The table below lists the elastic constant C44, bulk modulus and volume per atom of 6 crystals that contain fluorine, as calculated with MACE-MPA-0 in MACE.

```
crystal	structure	C44 (GPa)	bulk modulus (GPa)	volume per atom (Å³)
CsMnF3	cubic perovskite	37.5	53.90	17.13
NiHgF3	cubic perovskite	35.7	106.39	13.50
Cs2NaCrF6	Fm-3m	24.1	35.43	17.67
PbF2	fluorite	22.0	63.04	18.10
MgF2	fluorite	14.0	99.23	10.23
HgF2	fluorite	5.5	94.68	15.20
```

Crystals with a higher bulk modulus tend, on the whole, to have a smaller volume per atom. NiHgF3 and MgF2 illustrate that the relation is not strict: NiHgF3 has the higher bulk modulus of the two (106.39 GPa against 99.23 GPa), yet the larger volume per atom (13.50 Å³ against 10.23 Å³). At the upper end of the volume per atom values stands PbF2, with 18.10 Å³. At the lower end stands MgF2, with 10.23 Å³.